## A data brief on crystals that contain tin: volume per atom, density and density of states near the Fermi level

The table below gives the volume per atom, density and density of states near the Fermi level of 10 crystals that contain tin, calculated with PBE in the unnamed plane-wave code.

| crystal | structure | volume per atom (Å³) | density (g/cm³) | DOS within 0.2 eV of the Fermi level (states/eV per atom) |
|---|---|---|---|---|
| Mn2HgSn | Pmmm | 18.0 | 9.88 | 0.8 |
| ZrVSnC | Pmm2 | 19.0 | 5.96 | 0.8 |
| NiAgSnSb | Pmn2_1 | 20.0 | 8.45 | 0.5 |
| SnSO | P4/nmm | 16.9 | 5.45 | 0.5 |
| CuAgSn8 | C222 | 25.6 | 7.28 | 0.4 |
| Pt2Sn3 | P6_3/mmc | 22.3 | 11.10 | 0.4 |
| Cu3PtSn4 | P2/m | 19.8 | 9.03 | 0.4 |
| Cu3AuSn4 | C2/m | 20.5 | 8.75 | 0.3 |
| TaSnS2 | P6_3/mmc | 21.3 | 7.09 | 0.3 |
| Si4GeSn3 | P2 | 26.2 | 4.28 | 0.0 |

The volume per atom ranges from 16.9 Å³ for SnSO to 26.2 Å³ for Si4GeSn3. In most cases, a crystal whose density of states near the Fermi level is higher has a smaller volume per atom. The trend does not hold for CuAgSn8 and Cu3AuSn4. Although CuAgSn8 has a higher density of states near the Fermi level (0.4 states/eV per atom versus 0.3 states/eV per atom), its volume per atom is larger, at 25.6 Å³ compared with 20.5 Å³.